For 14 crystals that contain oxygen, we calculated the maximum zone-centre phonon frequency without LO shift and formation energy using MACE-MPA-0 as implemented in MACE, and the results are collected here.

```
crystal	max. phonon at Γ, no LO shift (cm⁻¹)	formation energy (eV/atom)
CeAsO (P4/nmm)	345.81	-2.186
InCd2AsO2 (I4/mmm)	395.98	-0.661
Zn5GeO6 (P3m1)	545.62	-1.438
Zr2NbO6 (P-3m1)	549.38	-3.117
LuAlO3 (R3m)	630.40	-3.449
ZnAl2O4 (spinel)	720.62	-2.777
KLa2TaO6 (P4mm)	732.32	-3.115
ZrHfSn2O6 (P4/mmm)	745.14	-2.501
Sr2TiSnO6 (P4/mmm)	747.24	-2.806
LiZr2PO6 (P4/mmm)	763.45	-2.003
NaLiLa2Hf4O12 (P1)	764.81	-3.457
ZrTi2Pb3O9 (P4/mmm)	767.10	-2.454
HfAl2GeO6 (P4/mmm)	848.67	-2.499
GeO2 (P6_222)	932.52	-1.737
```

Among these crystals, InCd2AsO2 has the highest formation energy (-0.661 eV/atom) and NaLiLa2Hf4O12 the lowest (-3.457 eV/atom). The maximum zone-centre phonon frequency without LO shift does not follow the formation energy in any obvious way here.